## Crystals of space group Fm-3m that contain fluorine, calculated shear modulus and lattice parameter a

This table holds calculated values of the shear modulus and lattice parameter a for 10 crystals of space group Fm-3m that contain fluorine. All calculations used PBEsol and were run in VASP.

```
crystal,shear modulus (GPa),a (Å)
K2NaInF6,22.71,8.5789
Cs2GaAgF6,14.01,8.7521
K2NaScF6,25.03,8.4609
Cs2SiF6,7.10,8.8263
RbKCd2F6,23.37,8.8189
Rb2KAlF6,19.66,8.6549
RbKMg2F6,47.26,8.0427
Cs2SnF6,5.75,9.1123
YScF6,35.36,8.3574
Cs2GeF6,6.75,8.9262
```

At the top of the range in shear modulus sits RbKMg2F6 with 47.26 GPa, and at the bottom Cs2SnF6 with 5.75 GPa. In most cases, the crystal with the higher shear modulus has the smaller lattice parameter a.

An example that does not fit is RbKCd2F6, whose shear modulus (23.37 GPa) is higher than that of Rb2KAlF6 (19.66 GPa), although its lattice parameter a (8.8189 Å) is larger than that of Rb2KAlF6 (8.6549 Å). Down one group (Cs2SiF6 7.10 GPa, Cs2GeF6 6.75 GPa, Cs2SnF6 5.75 GPa), the shear modulus decreases without exception.